Below are 9 crystals of three elements with their elastic constant C44 and maximum zone-centre phonon frequency without LO shift. I computed every value in the unnamed code at the PBEsol level.

```
crystal                C44 (GPa)  max. phonon at Γ, no LO shift (cm⁻¹)
ThPdSn (half-Heusler)       37.2                                   140
ThInTe (P4/nmm)             35.7                                   153
Cs2WI6 (Fm-3m)               8.8                                   164
ZnNiPb2 (P-3m1)             36.5                                   202
GaAgSe2 (I-42d)             23.1                                   236
Ni3AuSn2 (P6/mmm)           52.9                                   262
ZrWSi (P3m1)                78.3                                   427
WMoB (P3m1)                171.6                                   699
LiAlO2 (R-3m)               65.3                                   716
```

Crystals with a higher maximum zone-centre phonon frequency without LO shift mostly have a higher elastic constant C44 as well. GaAgSe2 has a higher maximum zone-centre phonon frequency without LO shift than ThPdSn (236 cm⁻¹ against 140 cm⁻¹), yet its elastic constant C44 is lower (23.1 GPa against 37.2 GPa). In this table LiAlO2 reaches the highest maximum zone-centre phonon frequency without LO shift, 716 cm⁻¹, while ThPdSn has the lowest maximum zone-centre phonon frequency without LO shift, 140 cm⁻¹.